Using SIESTA with PBEsol, the volumes per atom were calculated for 19 crystals of four elements, and the table below gives the values. As for the mean atomic mass, it follows from the formula rather than from the calculations.

| crystal | mean atomic mass (u) | volume per atom (Å³) |
|---|---|---|
| NbCr2CN2 (P3m1) | 39.5 | 8.981 |
| NaLiW2O4 (C2/m) | 57.7 | 9.981 |
| Nb4VC2N3 (P-6m2) | 48.9 | 10.539 |
| AlGa2In2N5 (R-3m) | 46.6 | 10.608 |
| NbVWO8 (Cm) | 41.4 | 13.280 |
| Ba2ZrTiO6 (P4/mmm) | 51.0 | 13.643 |
| RbHSO4 (P2_1/c) | 26.1 | 14.059 |
| Zr6GeSnC6 (R3m) | 57.9 | 17.362 |
| MgZnSn6O8 (P1) | 58.1 | 17.419 |
| InAgSO (P2/m) | 67.7 | 17.480 |
| Si4Ge2SnC (Pm) | 48.5 | 19.573 |
| CaAg2IN (P4/mmm) | 79.3 | 19.714 |
| AlIn2BAs4 (Pmm2) | 70.9 | 23.152 |
| Al2In2As3P (R3m) | 67.4 | 25.166 |
| La2CuHgSb4 (P-4m2) | 128.6 | 25.621 |
| K2ZrSb2S6 (P-3) | 55.0 | 26.578 |
| RbNaCuBr4 (I-4m2) | 70.2 | 34.694 |
| CsSnIBr2 (P4/mmm) | 107.7 | 40.426 |
| NaSr2SiI (P4mm) | 70.6 | 41.253 |

Among these crystals, the largest volume per atom belongs to NaSr2SiI (41.253 Å³) and the smallest volume per atom to NbCr2CN2 (8.981 Å³). On the whole, a larger volume per atom goes with a higher mean atomic mass in this table. Compared with NaLiW2O4, RbHSO4 has the larger volume per atom (14.059 Å³ against 9.981 Å³). Even so, its mean atomic mass is lower: 26.1 u against 57.7 u. Taken on their own, the 3 crystals that contain iodine give a mean volume per atom of 33.798 Å³, against 18.009 Å³ for the rest.